We calculated the maximum shift of a host atom, outward shift of the neighbours and defect formation energy of 18 point defects in crystals that contain germanium with r2SCAN, using VASP, and collect the results in the table below.

```
crystal     crystal structure                                                defect  max. shift of a host atom (Å)  mean outward shift of neighbours (Å)  defect formation energy (eV)
Si4Ge3                     Cm     Ge-on-Si antisite (site 4 of 8), cell of 28 atoms                           0.04                                  0.04                        −0.009
Si2Ge                    Imm2    Ge-on-Si antisite (next to 4 Si), cell of 30 atoms                           0.04                                  0.04                         0.005
Si5Ge                      Cm    Ge-on-Si antisite (site 5 of 10), cell of 36 atoms                           0.04                                  0.03                         0.157
NbGe3                   Pm-3n                   Ge-on-Nb antisite, cell of 32 atoms                           0.12                                  0.12                         0.681
W3MoSi7Ge                Pmm2     Ge-on-Si antisite (site 1 of 5), cell of 24 atoms                           0.03                                  0.02                         0.734
CdCu2GeSe4              I-42m                   Cu-on-Ge antisite, cell of 32 atoms                           0.14                                 −0.04                         1.032
Li2Ga2SiGe              P-4m2                   Ge-on-Ga antisite, cell of 24 atoms                           0.05                                  0.04                         1.141
Si8GeSn3                 P31m  Si vacancy (next to 1 Ge and 3 Sn), cell of 35 atoms                           0.36                                 −0.31                         1.226
Ge2PbTe2Se               P3m1            Te vacancy (6-fold site), cell of 23 atoms                           1.15                                 −0.20                         2.135
Ta5Ge3                 I4/mcm           Ta vacancy (11-fold site), cell of 31 atoms                           0.30                                 −0.05                         2.211
Si3Ge3C2                 P3m1            Si vacancy (site 1 of 3), cell of 31 atoms                           0.24                                  0.10                         2.354
Ge                   P6_3/mmc            Ge vacancy (site 2 of 2), cell of 31 atoms                           0.33                                 −0.15                         2.542
Si5Ge3Sn2                  Cm           Sn vacancy (next to 4 Ge), cell of 29 atoms                           0.54                                 −0.36                         2.726
GeSn                    P-3m1           Sn vacancy (next to 4 Ge), cell of 31 atoms                           0.48                                 −0.17                         2.735
SiGeSn2O8                  C2             O vacancy (site 3 of 4), cell of 23 atoms                           0.44                                 −0.06                         3.671
Si7Ge                      Pm                          Ge vacancy, cell of 31 atoms                           0.30                                 −0.15                         3.842
Mg2SiGeO6                  Cm            Mg vacancy (6-fold site), cell of 29 atoms                           1.45                                  0.19                         5.842
ZrHf2GeO8                P2/m                   Ge-on-Hf antisite, cell of 24 atoms                           0.14                                 −0.12                         6.706
```

A larger maximum shift of a host atom is, for most of the crystals, accompanied by a higher defect formation energy. For the Te vacancy in Ge2PbTe2Se and the Ge-on-Hf antisite in ZrHf2GeO8 the trend is reversed: the Te vacancy in Ge2PbTe2Se has the larger maximum shift of a host atom of the two (1.15 Å against 0.14 Å), while its defect formation energy is lower (2.135 eV against 6.706 eV). Averaged over the 3 crystals that contain oxygen, the maximum shift of a host atom is 0.68 Å, against 0.28 Å for the others. All defects considered are neutral, with energies given for atoms exchanged with the pure elements.